## Crystals of space group I-4: minimum optical phonon frequency and refractive index

The minimum optical phonon frequency and refractive index in this table were calculated for 15 crystals of space group I-4 with PBEsol. The calculations were run in Quantum ESPRESSO.

| crystal | min. optical phonon at Γ (cm⁻¹) | long-wavelength refractive index |
|---|---|---|
| Ga2HgS4 | 58.60 | 2.643 |
| VBO4 | 81.98 | 1.884 |
| Mg2SiGeN4 | 264.04 | 2.192 |
| CdSO4 | 69.08 | 1.556 |
| ZrSi5N8 | 49.30 | 2.342 |
| AlAsO4 | 136.86 | 1.575 |
| Al5AsP4 | 134.38 | 2.931 |
| YAl2InN4 | 162.57 | 2.496 |
| LiGeBO4 | 230.92 | 1.748 |
| Ga2CdS4 | 81.49 | 2.481 |
| ScAl2GaN4 | 225.96 | 2.389 |
| ZnGa2Se4 | 77.87 | 2.841 |
| LiH2N | 116.56 | 1.684 |
| Si4PbC5 | 184.35 | 2.933 |
| BeAg2GeS4 | 36.03 | 2.798 |

The refractive index ranges from 1.556 for CdSO4 to 2.933 for Si4PbC5. The refractive index does not follow the minimum optical phonon frequency in any clear way here. VBO4 and Ga2CdS4 have nearly the same minimum optical phonon frequency, 81.98 cm⁻¹ and 81.49 cm⁻¹, but clearly different refractive indices, 1.884 and 2.481.